Debye temperature, bulk modulus and Young's modulus across a set of crystals of space group Pm

The table lists the Debye temperature, bulk modulus and Young's modulus of 6 crystals of space group Pm, all calculated with MACE-MPA-0 in MACE.

| crystal | elastic Debye temperature (K) | bulk modulus (GPa) | Young's modulus (GPa) |
|---|---|---|---|
| Al4SbPN2 | 427.3 | 108.80 | 103 |
| MnFe5Co2NiPt | 349.2 | 167.21 | 150 |
| Ti3Ta2WSi2 | 296.8 | 154.78 | 131 |
| AlIn2As3 | 246.3 | 58.76 | 64 |
| Al2GaIn3Sb3As3 | 227.9 | 49.79 | 58 |
| Zn3Ag3GeSn | 121.4 | 55.92 | 21 |

Where the bulk modulus is higher, the Young's modulus is usually higher too. The tendency does not hold for Zn3Ag3GeSn and Al2GaIn3Sb3As3. Of the two, Zn3Ag3GeSn has the higher bulk modulus (55.92 GPa against 49.79 GPa), while its Young's modulus is lower: 21 GPa against 58 GPa. The highest Young's modulus in the table belongs to MnFe5Co2NiPt (150 GPa), the lowest to Zn3Ag3GeSn (21 GPa). Calculations of this kind do not show whether all of these crystals can be made, and some exist only on paper.